## Calculated maximum gap near the Fermi level, distance to the site's neighbours and change in volume per atom for selenium-doped crystals

For 16 selenium-doped crystals, the maximum gap near the Fermi level, distance to the site's neighbours and change in volume per atom were calculated with PBE using GPAW 26.7.0. The results are collected in the following table.

```
crystal,crystal structure,defect,max. gap near the Fermi level (eV),mean distance to neighbours (Å),change in volume (%)
Na2Te,Pnma,"Se-doped, cell of 24 atoms",1.61,3.18,-2.2
Ca2ZrHfS6,R3,"Se-doped, cell of 30 atoms",1.51,2.84,0.8
K3Au3Sb2,R-3m,"Se-doped, cell of 32 atoms",0.92,2.71,-1.0
Li4BrCl3,Cmmm,"Se-doped, cell of 32 atoms",4.42,2.66,-0.3
GaAlAs2,R3m,"Se-doped, cell of 28 atoms",0.57,2.59,1.2
AlAs,zinc blende,"Se-doped, cell of 32 atoms",1.35,2.59,0.0
Al4In3As3P4,R3m,"Se-doped, cell of 42 atoms",0.57,2.59,0.6
Al2AsP,R3m,"Se-doped, cell of 28 atoms",1.41,2.57,0.5
Al4SbAsP2,R3m,"Se-doped, cell of 32 atoms",0.62,2.57,-1.6
AlP,zinc blende,"Se-doped, cell of 32 atoms",1.42,2.56,0.4
Al8As5P3,Cm,"Se-doped, cell of 32 atoms",1.22,2.56,-0.3
Al2S3,R-3c,"Se-doped, cell of 30 atoms",2.31,2.52,1.0
ZnS,P6_3mc,"Se-doped, cell of 48 atoms",1.95,2.45,0.7
Ge3N4,I-43d,"Se-doped, cell of 28 atoms",0.50,2.36,6.6
NaLi2PS4,I-4,"Se-doped, cell of 32 atoms",2.25,2.23,1.0
BP,wurtzite,"Se-doped, cell of 36 atoms",1.07,2.09,1.0
```

Knowledge of the change in volume per atom of a crystal in this table gives little indication of its maximum gap near the Fermi level. Among the entries, Se-doped Li4BrCl3 has the largest maximum gap near the Fermi level, at 4.42 eV, and Se-doped Ge3N4 has the smallest maximum gap near the Fermi level, at 0.50 eV.